# Calculated maximum atomic spin moment, degree of spin polarisation near the Fermi level and formation energy for crystals of space group P2/m

Using GPAW 26.7.0 with PBE+D3(BJ), the maximum atomic spin moment, degree of spin polarisation near the Fermi level and formation energy were calculated for 13 crystals of space group P2/m. The table below shows what came out. Unlike the other columns, the mean atomic mass needs no calculation of this kind. We can work it out from the formula alone.

```json
[
  {"crystal": "ZrVS4", "max. spin moment of an atom (μB)": 0.970, "degree of spin polarisation (%)": 81.9, "mean atomic mass (u)": 45.1, "formation energy (eV/atom)": -1.258},
  {"crystal": "LaVS4", "max. spin moment of an atom (μB)": 1.592, "degree of spin polarisation (%)": 88.6, "mean atomic mass (u)": 53.0, "formation energy (eV/atom)": -1.252},
  {"crystal": "FeCoO4", "max. spin moment of an atom (μB)": 2.048, "degree of spin polarisation (%)": 86.3, "mean atomic mass (u)": 29.8, "formation energy (eV/atom)": -0.975},
  {"crystal": "HfVSe4", "max. spin moment of an atom (μB)": 1.197, "degree of spin polarisation (%)": 70.3, "mean atomic mass (u)": 90.9, "formation energy (eV/atom)": -0.957},
  {"crystal": "LaVSe4", "max. spin moment of an atom (μB)": 1.426, "degree of spin polarisation (%)": 61.8, "mean atomic mass (u)": 84.3, "formation energy (eV/atom)": -0.945},
  {"crystal": "NbVSe4", "max. spin moment of an atom (μB)": 0.913, "degree of spin polarisation (%)": 10.5, "mean atomic mass (u)": 76.6, "formation energy (eV/atom)": -0.755},
  {"crystal": "VAlSe4", "max. spin moment of an atom (μB)": 0.536, "degree of spin polarisation (%)": 39.4, "mean atomic mass (u)": 65.6, "formation energy (eV/atom)": -0.599},
  {"crystal": "LaVTe4", "max. spin moment of an atom (μB)": 1.442, "degree of spin polarisation (%)": 52.7, "mean atomic mass (u)": 116.7, "formation energy (eV/atom)": -0.582},
  {"crystal": "VGaSe2S2", "max. spin moment of an atom (μB)": 0.475, "degree of spin polarisation (%)": 25.4, "mean atomic mass (u)": 57.1, "formation energy (eV/atom)": -0.551},
  {"crystal": "TiVTe4", "max. spin moment of an atom (μB)": 1.213, "degree of spin polarisation (%)": 37.3, "mean atomic mass (u)": 101.5, "formation energy (eV/atom)": -0.501},
  {"crystal": "VAlTe4", "max. spin moment of an atom (μB)": 1.072, "degree of spin polarisation (%)": 30.8, "mean atomic mass (u)": 98.1, "formation energy (eV/atom)": -0.241},
  {"crystal": "VSnTe4", "max. spin moment of an atom (μB)": 0.991, "degree of spin polarisation (%)": 27.2, "mean atomic mass (u)": 113.3, "formation energy (eV/atom)": -0.187},
  {"crystal": "VInTe4", "max. spin moment of an atom (μB)": 0.976, "degree of spin polarisation (%)": 12.4, "mean atomic mass (u)": 112.7, "formation energy (eV/atom)": -0.169}
]
```

- In this table, a higher formation energy mostly comes with a lower degree of spin polarisation near the Fermi level. We should read this as a tendency, since not every pair of crystals follows it.
- TiVTe4 does not follow this pattern. Its formation energy of -0.501 eV/atom is higher than the -0.755 eV/atom of NbVSe4, yet its degree of spin polarisation near the Fermi level, 37.3 %, is higher than that of NbVSe4 (10.5 %).
- Taking the mean degree of spin polarisation near the Fermi level over the 5 crystals that contain tellurium gives 32.1 %. For the remaining crystals, the mean is 58.0 %.